# Table of defect formation energy and density of states near the Fermi level for point defects in crystals that contain titanium

The following table gathers 11 point defects in crystals that contain titanium, together with their defect formation energy and density of states near the Fermi level as calculated at the PBE level in SIESTA 5.4.2.

| crystal | crystal structure | defect | defect formation energy (eV) | DOS within 0.4 eV of the Fermi level (states/eV per atom) |
|---|---|---|---|---|
| TiBe12 | I4/mmm | Be vacancy (10-fold site), cell of 25 atoms | 1.8 | 0.22 |
| TiCoNiSi6 | P3m1 | H interstitial, cell of 37 atoms | 0.4 | 0.30 |
| Hf2TiCN2 | P-3m1 | C vacancy, cell of 23 atoms | 1.9 | 0.35 |
| HfTiN2 | P4/mmm | Hf vacancy, cell of 31 atoms | 3.1 | 0.38 |
| TiNiSi4 | R-3m | Ni-on-Si antisite (10-fold site), cell of 24 atoms | -0.3 | 0.38 |
| TiIr3O8 | P2/m | O vacancy (site 2 of 4), cell of 23 atoms | 3.6 | 0.44 |
| Ti2AlN | P6_3/mmc | C interstitial, cell of 33 atoms | 1.5 | 0.47 |
| BaTi2As2O | P4/mmm | As interstitial, cell of 25 atoms | 1.7 | 0.48 |
| TiGa5Co | P4/mmm | Ga interstitial, cell of 29 atoms | 2.4 | 0.52 |
| Ti3Al2MoN2 | P3m1 | N vacancy (next to 3 Mo and 3 Ti), cell of 31 atoms | 2.5 | 0.53 |
| ZrHfTi2W8 | P3m1 | W-on-Ti antisite (next to 3 Ti, 12 W and 1 Zr), cell of 36 atoms | 1.0 | 0.58 |

The defect formation energy is highest for the O vacancy in TiIr3O8, at 3.6 eV, and lowest for the Ni-on-Si antisite in TiNiSi4, at -0.3 eV. Knowing the density of states near the Fermi level of a crystal here tells you little about its defect formation energy, since the two show no clear connection.

In what follows the defects are neutral, and the energies assume that atoms are exchanged with the pure elements.